Below are the density of states near the Fermi level and defect formation energy for 10 point defects in crystals that contain tantalum. All values were calculated with PBE using GPAW 26.7.0.

| crystal | crystal structure | defect | DOS within 0.4 eV of the Fermi level (states/eV per atom) | defect formation energy (eV) |
|---|---|---|---|---|
| Ba2LaTaCu2O8 | P4/mmm | Ba vacancy, cell of 27 atoms | 0.41 | 7.28 |
| HfTaC2 | R-3m | Ta vacancy, cell of 27 atoms | 0.23 | 6.12 |
| HfTa2NbC3 | R3m | Ta vacancy (6-fold site), cell of 27 atoms | 0.36 | 5.46 |
| TiTaWC3 | Amm2 | Ti vacancy (site 1 of 2), cell of 23 atoms | 0.30 | 4.74 |
| Ta7W | Im-3m | W vacancy, cell of 31 atoms | 1.20 | 3.34 |
| TaW3Si8 | C2/m | Si vacancy (site 2 of 4), cell of 35 atoms | 0.30 | 2.70 |
| TaWB2 | R-3m | C interstitial, cell of 29 atoms | 0.30 | 2.12 |
| TiTaSi4 | F222 | Si vacancy (next to 9 Si, 2 Ta and 3 Ti), cell of 35 atoms | 0.35 | 2.11 |
| TiTaAl4 | Amm2 | Al vacancy (site 2 of 4), cell of 35 atoms | 0.45 | 1.57 |
| HfTi2TaSi8 | Pm | Si vacancy (site 3 of 8), cell of 23 atoms | 0.31 | 0.91 |

Comparing the defect formation energy with the density of states near the Fermi level does not reveal any clear pattern here. Here the defects are treated as neutral, with their energies given for exchange of atoms with the pure elements.